Each row is one of 14 crystals that contain selenium. The columns give the effective hole mass and minimum direct gap. These are calculated values, obtained with GLLB-SC in GPAW. Before these calculations, all structures had been relaxed with r2SCAN+rVV10.

| crystal | hole mass (mₑ) | minimum direct gap (eV) |
|---|---|---|
| Ge4Te3Se (Pmc2_1) | 0.156 | 0.863 |
| W2Mo2Se7S (P3m1) | 1.284 | 0.876 |
| ScGe2SbSe5 (P3m1) | 0.775 | 1.109 |
| W2Te2SeS (P3m1) | 0.983 | 1.323 |
| ZrSn2Se3S3 (Cm) | 0.459 | 1.421 |
| SnSe (Pnma) | 0.348 | 1.446 |
| Sn2SeS (Pmc2_1) | 0.521 | 1.455 |
| Ge7SnSe8 (Cm) | 1.251 | 1.486 |
| HfSn2Se3S3 (Cm) | 0.555 | 1.528 |
| Ge4Se3S (Pm) | 1.251 | 1.629 |
| WMo3Se8 (Pmm2) | 0.998 | 1.637 |
| B2Se3 (R-3c) | 0.456 | 1.909 |
| Ga2SeS (P-6m2) | 0.432 | 2.139 |
| Se2C (Pa-3) | 1.260 | 3.721 |

In this table, the minimum direct gap says little about the effective hole mass. The largest effective hole mass belongs to W2Mo2Se7S (1.284 mₑ). The smallest effective hole mass belongs to Ge4Te3Se (0.156 mₑ).